Table of effective electron mass and band gap for single layers

This memo covers 8 single layers. For each one the table gives the effective electron mass and band gap, calculated with PBEsol in GPAW 26.7.0.

```json
[
  {"crystal": "RbNbCl6", "electron mass (mₑ)": 1.13, "band gap (eV)": 2.1},
  {"crystal": "AlGaTl2Te2Se2", "electron mass (mₑ)": 0.16, "band gap (eV)": 0.8},
  {"crystal": "CdPbBr4", "electron mass (mₑ)": 0.53, "band gap (eV)": 2.9},
  {"crystal": "WMo3Se6S2", "electron mass (mₑ)": 0.56, "band gap (eV)": 1.5},
  {"crystal": "Ga3Sb3TeSe6S2", "electron mass (mₑ)": 0.32, "band gap (eV)": 0.4},
  {"crystal": "Al3GaIn2Te2Se4", "electron mass (mₑ)": 0.48, "band gap (eV)": 1.9},
  {"crystal": "B6Se2C3S", "electron mass (mₑ)": 0.47, "band gap (eV)": 0.8},
  {"crystal": "As4SeS5", "electron mass (mₑ)": 0.80, "band gap (eV)": 1.8}
]
```

- I find the largest effective electron mass for RbNbCl6, 1.13 mₑ, and the smallest effective electron mass for AlGaTl2Te2Se2, 0.16 mₑ.
- I see a tendency for the effective electron mass to follow the band gap: where the band gap is larger, the effective electron mass is mostly larger too.
- An example against the trend: CdPbBr4 has a larger band gap than As4SeS5, 2.9 eV compared with 1.8 eV, and still a smaller effective electron mass, 0.53 mₑ compared with 0.80 mₑ.
- I split the table into the 3 crystals that contain gallium and the remainder. The mean effective electron mass is 0.32 mₑ in the first group and 0.70 mₑ in the second.